### Band gap and effective electron mass of crystals of space group Cm

The following table gives the band gap and effective electron mass of 8 crystals of space group Cm, as calculated with PBE in GPAW 26.7.0. The atomic positions and cell shapes were taken from an earlier relaxation with PBEsol. The mean atomic mass required no calculation of the crystal and was obtained from the formula alone.

\begin{tabular}{lrrr}
\hline
crystal & band gap (eV) & electron mass (mₑ) & mean atomic mass (u) \\
\hline
AlGa2As2P & 1.37 & 0.09 & 58 \\
LuAl2GaO6 & 3.34 & 0.35 & 39 \\
Cs6ZnSnSe6 & 1.56 & 0.42 & 104 \\
Cd6SeS5 & 1.03 & 0.12 & 76 \\
Zn4Be2Te3Se3 & 1.46 & 0.16 & 75 \\
ScIn3O6 & 1.79 & 0.26 & 49 \\
Mg3Zn6Cd3Se8S4 & 1.25 & 0.13 & 65 \\
AlGaInSb3 & 0.35 & 0.03 & 96 \\
\hline
\end{tabular}

Crystals with a larger effective electron mass generally also had a larger band gap. A comparison of Cs6ZnSnSe6 and LuAl2GaO6 gave a contrary result: Cs6ZnSnSe6 had a larger effective electron mass (0.42 mₑ, against 0.35 mₑ for LuAl2GaO6), but its band gap was smaller (1.56 eV, against 3.34 eV). The effective electron mass was largest for Cs6ZnSnSe6, at 0.42 mₑ, and smallest for AlGaInSb3, at 0.03 mₑ.

With PBE, computed band gaps typically fall below the measured values.